For 13 crystals that contain nitrogen, the formation energy, longitudinal speed of sound and shear modulus were calculated with PBE in the unnamed code, and the results are collected below. It should be kept in mind that such calculations do not establish that all of these crystals can be prepared, since some of them exist only on paper.

| crystal | structure | formation energy (eV/atom) | longitudinal speed of sound (km/s) | shear modulus (GPa) |
|---|---|---|---|---|
| TaNb5N6 | P-62m | -1.14 | 8.125 | 218.9 |
| NbN | WC type | -1.14 | 8.583 | 213.3 |
| TiTaN2 | Imm2 | -1.25 | 7.301 | 192.0 |
| HfTi2N3 | P2_1/m | -1.68 | 7.557 | 166.7 |
| ZrHfN2 | Pmmn | -1.66 | 6.657 | 154.7 |
| Sc4CN3 | Pm-3m | -1.46 | 9.399 | 133.1 |
| YSc3GaN5 | R3m | -1.41 | 7.929 | 101.6 |
| ScGa3In2N6 | Cm | -0.40 | 6.336 | 65.1 |
| AlGaPN | P222_1 | -0.46 | 7.216 | 64.2 |
| TiSi2GeN4O2 | P1 | -1.35 | 7.458 | 58.5 |
| ScIn5N6 | Pmm2 | -0.15 | 5.561 | 49.3 |
| In4P3N | P-43m | -0.06 | 4.740 | 32.4 |
| Ca2Mg4As3N | Cm | -0.80 | 5.237 | 30.4 |

The highest longitudinal speed of sound belongs to Sc4CN3 (9.399 km/s) and the lowest to In4P3N (4.740 km/s). The longitudinal speed of sound and the shear modulus largely go together: a higher longitudinal speed of sound usually comes with a higher shear modulus. Sc4CN3 and TiTaN2 provide a counterexample. The longitudinal speed of sound of Sc4CN3 is higher (9.399 km/s against 7.301 km/s), but the shear modulus of Sc4CN3 is lower (133.1 GPa against 192.0 GPa). For TiTaN2 and AlGaPN, the longitudinal speeds of sound nearly agree at 7.301 km/s and 7.216 km/s, while the shear moduli, 192.0 GPa and 64.2 GPa, are clearly apart.